# Volume per atom and Fermi velocity of crystals of the Cu3Au type: calculated values

For 7 crystals of the Cu3Au type, the volume per atom and Fermi velocity were computed with WC in Quantum ESPRESSO 7.5, and the results appear in the table. The mean atomic mass in the table was not a result of the calculations. It followed directly from the chemical formula.

| crystal | volume per atom (Å³) | mean atomic mass (u) | mean Fermi velocity (×10⁵ m/s) |
|---|---|---|---|
| MgIn3 | 24.041 | 92.2 | 12.71 |
| ScAl3 | 16.869 | 31.5 | 7.52 |
| ScGa3 | 16.678 | 63.5 | 6.96 |
| ScIn3 | 22.095 | 97.4 | 6.46 |
| TaRh3 | 14.342 | 122.4 | 5.32 |
| Nb3Sn | 18.339 | 99.4 | 3.09 |
| TiPt3 | 14.899 | 158.3 | 2.66 |

Among these crystals, MgIn3 had the highest Fermi velocity, at 12.71 ×10⁵ m/s, and TiPt3 the lowest, at 2.66 ×10⁵ m/s. Where the Fermi velocity was higher, the mean atomic mass was usually lower. The tendency did not hold for MgIn3 and ScAl3. Although MgIn3 had the higher Fermi velocity, 12.71 ×10⁵ m/s against 7.52 ×10⁵ m/s, its mean atomic mass was higher (92.2 u against 31.5 u). Along the series ScAl3 7.52 ×10⁵ m/s, ScGa3 6.96 ×10⁵ m/s, ScIn3 6.46 ×10⁵ m/s, in which one element moved down a group of the periodic table, the Fermi velocity fell at every step.